Here are 9 crystals that contain lead, each with its elastic constant C11 and bulk modulus. The numbers come from calculations with optB88-vdW, run in CP2K.

```
crystal                    C11 (GPa)  bulk modulus (GPa)
SnPbO3 (cubic perovskite)      241.0                 135
PbZrO3 (cubic perovskite)      301.7                 161
HfPbO3 (cubic perovskite)      324.6                 172
YPb3 (Cu3Au type)               48.2                  46
SnPbTeS (P4/mmm)                75.8                  43
CdPbAs2 (I-42d)                 54.9                  41
PbSe (rock salt)               112.3                  45
HgPbTe2 (R-3m)                  55.5                  40
PbTiO3 (cubic perovskite)      288.4                 177
```

The elastic constant C11 spans a range from 48.2 GPa for YPb3 to 324.6 GPa for HfPbO3. Look down the table, and a pattern appears. A higher bulk modulus generally goes with a higher elastic constant C11. The tendency does not hold for YPb3 and SnPbTeS. Of the two, YPb3 has the higher bulk modulus, at 46 GPa compared with 43 GPa. But its elastic constant C11 of 48.2 GPa is lower than the 75.8 GPa of SnPbTeS. The 4 crystals that contain oxygen have a mean elastic constant C11 of 288.9 GPa. The others average 69.3 GPa.